Results table: densities of states near the Fermi level of crystals of space group Cmmm

For 11 crystals of space group Cmmm, the densities of states near the Fermi level were calculated in VASP 6.6.1 at the rev-vdW-DF2 level and are listed below. Prior to the calculations, each structure was relaxed with PBEsol. Mean atomic mass in the table comes from the chemical formula, not from the calculations.

```
crystal    DOS within 0.2 eV of the Fermi level (states/eV per atom)  mean atomic mass (u)
ZrNb3                                                            1.6                  92.5
Mn2InB2                                                          0.7                  49.3
RuWO4                                                            0.5                  58.2
Al5Co2Ni3                                                        0.5                  42.9
CuSn2                                                            0.4                 100.3
TaW3                                                             0.4                 183.1
Al2Cu                                                            0.3                  39.2
In2Cu                                                            0.3                  97.7
Na4Au3                                                           0.3                  97.6
SrPt3O6                                                          0.2                  76.9
HfSnS4                                                           0.1                  70.9
```

No clear relation between mean atomic mass and density of states near the Fermi level shows up in this table.